### Calculated densities of states near the Fermi level of crystals of space group Pmmm

For 14 crystals of space group Pmmm, the densities of states near the Fermi level were calculated with PBE, using GPAW 26.7.0. The results are gathered in the table below. The crystal structures were relaxed beforehand with PBEsol, a different method from the one used for these values. We should keep in mind that the mean atomic mass is taken from the formula. It is not a calculated result.

<table>
<tr><th>crystal</th><th>mean atomic mass (u)</th><th>DOS within 0.2 eV of the Fermi level (states/eV per atom)</th></tr>
<tr><td>ZnGeB4</td><td>30.21</td><td>0.21</td></tr>
<tr><td>SrCaCr2O5</td><td>34.63</td><td>0.66</td></tr>
<tr><td>Sr2CaFeO4</td><td>41.89</td><td>0.24</td></tr>
<tr><td>ZrTi2VSi4</td><td>43.78</td><td>0.57</td></tr>
<tr><td>HfTi2NbSi4</td><td>59.93</td><td>0.56</td></tr>
<tr><td>ZrTi2TaSi4</td><td>60.03</td><td>0.56</td></tr>
<tr><td>AlIn3P4</td><td>61.92</td><td>0.32</td></tr>
<tr><td>CaFePb2O4</td><td>71.79</td><td>0.26</td></tr>
<tr><td>Zr2HfTaSi4</td><td>81.78</td><td>0.49</td></tr>
<tr><td>AlIn3As4</td><td>83.89</td><td>0.37</td></tr>
<tr><td>AlIn3Sb4</td><td>107.31</td><td>0.48</td></tr>
<tr><td>Pd3Pt3Si2</td><td>120.08</td><td>0.32</td></tr>
<tr><td>Ag3Pt3Si2</td><td>120.63</td><td>0.52</td></tr>
<tr><td>Ga3Pb5</td><td>155.65</td><td>0.48</td></tr>
</table>

The mean atomic mass and the density of states near the Fermi level seem to vary independently of each other in this table. The series AlIn3P4 0.32 states/eV per atom, AlIn3As4 0.37 states/eV per atom, AlIn3Sb4 0.48 states/eV per atom differs in a single element, taken further down the same group each time. Along it the density of states near the Fermi level grows at every step.